For 8 crystals that contain magnesium, band gaps were calculated with r2SCAN, using VASP. The results are collected below. Before these calculations, the structures were relaxed with PBEsol. The mean atomic mass needs no calculation, since it follows from each formula.

| crystal | structure | band gap (eV) | mean atomic mass (u) |
|---|---|---|---|
| MgSc | CsCl type | 0.000 | 34.63 |
| MgHfH3 | Cmcm | 0.000 | 41.16 |
| MgSi2GeP4 | I-4 | 0.000 | 34.63 |
| Mg3SbP | Cmme | 0.000 | 45.13 |
| Mg8Hg4Te7Se4S | P3m1 | 0.712 | 93.25 |
| Mg2Zn3O5 | I-4m2 | 1.903 | 32.47 |
| MgS | rock salt | 3.466 | 28.18 |
| MgHfTiO5 | Amm2 | 3.546 | 41.33 |

Knowing the band gap of a crystal in this table says little about its mean atomic mass.